Results table: densities of crystals of space group P6/mmm that contain tungsten

Calculated with PBE in VASP, the densities of 8 crystals of space group P6/mmm that contain tungsten are collected in the table below. The mean atomic mass is not a calculated result. It follows directly from the formula.

```
crystal  mean atomic mass (u)  density (g/cm³)
Zr2WGe2                102.31              7.3
HfW3B2                 125.27             14.7
WTe                    155.72             12.1
W4S                    153.48             10.5
WB5                     39.65              9.0
WB3C2                   40.05              9.1
HfW                    181.17             13.7
W3Si2                  121.54             10.6
```

Density ranges from 7.3 g/cm³ for Zr2WGe2 up to 14.7 g/cm³ for HfW3B2. As a general tendency, a higher mean atomic mass goes with a higher density in this table. Compare WTe with HfW3B2. The mean atomic mass of WTe is higher (155.72 u against 125.27 u), yet its density (12.1 g/cm³) is lower than that of HfW3B2 (14.7 g/cm³). Although the atoms of WTe are heavier than those of HfW3B2, its volume per atom of 21.30 Å³, against 14.19 Å³, makes it the less dense of the two.